The table lists surface energy and mean nearest-neighbour distance for 8 films with (11-20) faces. I calculated every value with PET-OMat-S, running UPET 0.3.1.

| crystal | crystal structure | film | surface energy (J/m²) | mean nearest-neighbour distance (Å) |
|---|---|---|---|---|
| AlGa4P5(11-20) | R3m | 5.8 Å | 0.8 | 2.36 |
| TaMoCN(11-20) | P3m1 | 4.4 Å | 2.4 | 2.11 |
| TaAlSiC(11-20) | R3m | 9.2 Å | 1.7 | 2.16 |
| MgZnO2(11-20) | P-6m2 | 3.5 Å | 1.0 | 1.95 |
| AlSb(11-20) | wurtzite | 10.9 Å | 0.5 | 2.68 |
| MnNiTe2(11-20) | R-3m | 7.6 Å | 0.4 | 2.60 |
| BeSiP2(11-20) | R3m | 5.4 Å | 1.0 | 2.15 |
| Si2GeC(11-20) | R3m | 7.1 Å | 1.1 | 2.00 |

- The largest mean nearest-neighbour distance belongs to AlSb(11-20) (2.68 Å), while MgZnO2(11-20) has the smallest (1.95 Å).
- There is a tendency for a higher surface energy to come with a smaller mean nearest-neighbour distance.
- Against this, TaAlSiC(11-20) has a higher surface energy than MgZnO2(11-20) (1.7 J/m² against 1.0 J/m²), while its mean nearest-neighbour distance is larger: 2.16 Å against 1.95 Å.